For 13 films that contain antimony, the band gap, surface energy and mean nearest-neighbour distance come from calculations with PBEsol in the unnamed code. The table collects them.

```
crystal,crystal structure,film,band gap (eV),surface energy (J/m²),mean nearest-neighbour distance (Å)
Zr6ZnSb2(10-10),P-62m,13.2 Å,0.0,1.767,2.816
BaSrCa2Sb2O(100),I4mm,9.6 Å,0.4,0.862,2.717
MnRhSb(110),half-Heusler,6.4 Å,0.0,1.460,2.556
AlGaInSb2P(110),C222_1,17.2 Å,0.8,0.621,2.557
Ga3Sb2As(110),Cmc2_1,12.4 Å,0.8,0.497,2.503
ScGe2SbTe5(010),Cm,8.9 Å,0.3,0.282,2.780
SrBiSbO6(11-20),P312,10.9 Å,1.2,1.107,2.041
K5Ba2Sb3(100),I4/mmm,8.7 Å,0.0,0.350,3.493
AgSbS(100),Pnma,6.2 Å,0.4,0.281,2.431
AlGa2SbAs2(11-20),P3m1,4.1 Å,1.5,0.527,2.437
InNiPdSb(100),Pmn2_1,5.5 Å,0.0,1.193,2.530
GaInSbN(11-20),R3m,3.9 Å,1.5,0.315,2.093
MgSb2O6(100),P4_2/mnm,7.0 Å,1.9,1.293,1.954
```

In general, a larger band gap goes with a smaller mean nearest-neighbour distance. An exception to the trend: BaSrCa2Sb2O(100) has a larger band gap than InNiPdSb(100) (0.4 eV against 0.0 eV), but a larger mean nearest-neighbour distance (2.717 Å against 2.530 Å).